# Computed ionisation energy, electron affinity and minimum direct gap of films with (110) faces

This record gives calculated ionisation energy, electron affinity and minimum direct gap for 12 films with (110) faces. The calculations were run in VASP with TPSS. All calculations used structures previously relaxed at the PBEsol level.

| crystal | crystal structure | film | ionisation energy (eV) | electron affinity (eV) | minimum direct gap (eV) |
|---|---|---|---|---|---|
| RbH(110) | rock salt | 16.8 Å | 3.275 | 0.72 | 3.03 |
| K2HgO2(110) | I4/mmm | 8.3 Å | 4.109 | 1.63 | 2.48 |
| GeSnTeSe(110) | P4mm | 5.9 Å | 4.144 | 3.26 | 0.98 |
| LiCl(110) | rock salt | 14.3 Å | 6.762 | 1.28 | 5.48 |
| AlSb(110) | zinc blende | 4.4 Å | 5.168 | 3.69 | 1.67 |
| MgO(110) | – | 12 Å, Mg at the surface | 4.585 | 2.24 | 2.34 |
| Pb2SeS(110) | P4/mmm | 6.0 Å | 4.318 | 2.88 | 1.44 |
| Si3Ge2(110) | C2/m | 7.7 Å, H-capped | 4.882 | 3.34 | 1.76 |
| In3As2P(110) | C222_1 | 5.7 Å | 4.713 | 3.42 | 1.33 |
| In2Se3(110) | Imm2 | 11.6 Å | 5.931 | 4.56 | 1.41 |
| YN(110) | rock salt | 6.9 Å | 2.698 | 1.66 | 1.08 |
| CsCl(110) | CsCl type | 11.5 Å | 5.475 | 0.77 | 4.70 |

Crystals with a larger electron affinity generally had a smaller minimum direct gap. AlSb(110) and YN(110) went against this trend. AlSb(110) had the larger electron affinity of the two (3.69 eV against 1.66 eV), yet its minimum direct gap was larger: 1.67 eV against 1.08 eV.